The table lists the density of states near the Fermi level and lattice parameter b of 10 crystals of space group Cm. All values were calculated with r2SCAN+D3(BJ) in VASP 6.6.1.

```
crystal     DOS within 0.2 eV of the Fermi level (states/eV per atom)   b (Å)
NbAsS4                                                           0.08  3.4189
Pt3TeSe4S                                                        0.13  3.7515
Nb2PdSe3S3                                                       0.15  3.3142
NbWMoS6                                                          0.30  3.2320
VWMoS6                                                           0.34  3.1739
ReWMoS6                                                          0.41  3.1589
VWS4                                                             0.43  3.1703
TiWS4                                                            0.46  3.2182
ReMoS4                                                           0.47  3.1508
ReW2S6                                                           0.50  3.2001
```

- A larger lattice parameter b tended to go with a lower density of states near the Fermi level in this table.
- ReW2S6 and ReWMoS6 did not fit this. The lattice parameter b of ReW2S6 was larger (3.2001 Å against 3.1589 Å), but its density of states near the Fermi level, 0.50 states/eV per atom, was higher than the 0.41 states/eV per atom of ReWMoS6.
- The density of states near the Fermi level ranged from 0.08 states/eV per atom for NbAsS4 to 0.50 states/eV per atom for ReW2S6.